The table below gives the density, formation energy and mean nearest-neighbour distance of 11 crystals of three elements, as calculated with SevenNet-0 in SevenNet 0.13.0. Unlike the other columns, the mean atomic mass requires no calculation, being fixed by the formula.

| crystal | structure | mean atomic mass (u) | density (g/cm³) | formation energy (eV/atom) | mean nearest-neighbour distance (Å) |
|---|---|---|---|---|---|
| Sr2Ir3O8 | R-3m | 67.68 | 7.795 | -1.4593 | 2.0942 |
| CuAu5Sn6 | P-3m1 | 146.72 | 10.566 | -0.1708 | 2.8166 |
| GaInO2 | P3m1 | 54.14 | 5.069 | -1.4011 | 1.9768 |
| HfSnO4 | P2_1/c | 60.20 | 7.876 | -2.6102 | 2.0899 |
| Co2NiRh3 | R32 | 80.88 | 10.560 | 0.0836 | 2.5717 |
| LaLuSn6 | P4/mmm | 128.27 | 7.957 | -0.4791 | 3.3088 |
| GdGa3O6 | C2/m | 46.24 | 5.931 | -2.2378 | 1.9208 |
| FeCoB2 | Pmn2_1 | 34.10 | 7.241 | -0.4109 | 1.9486 |
| CoNi3Si8 | Pmmm | 38.31 | 4.800 | -0.4084 | 2.3261 |
| Zr2TeC | P6_3/mmc | 80.51 | 7.233 | -0.9308 | 2.5321 |
| LiAlO2 | Pna2_1 | 16.48 | 2.612 | -2.7732 | 1.8350 |

In general, a larger mean nearest-neighbour distance is accompanied by a higher mean atomic mass, though the relation is not strict. The tendency does not hold for CoNi3Si8 and GaInO2. With a mean nearest-neighbour distance of 2.3261 Å, CoNi3Si8 lies above GaInO2 at 1.9768 Å, yet the mean atomic mass of CoNi3Si8 is lower, with 38.31 u against 54.14 u.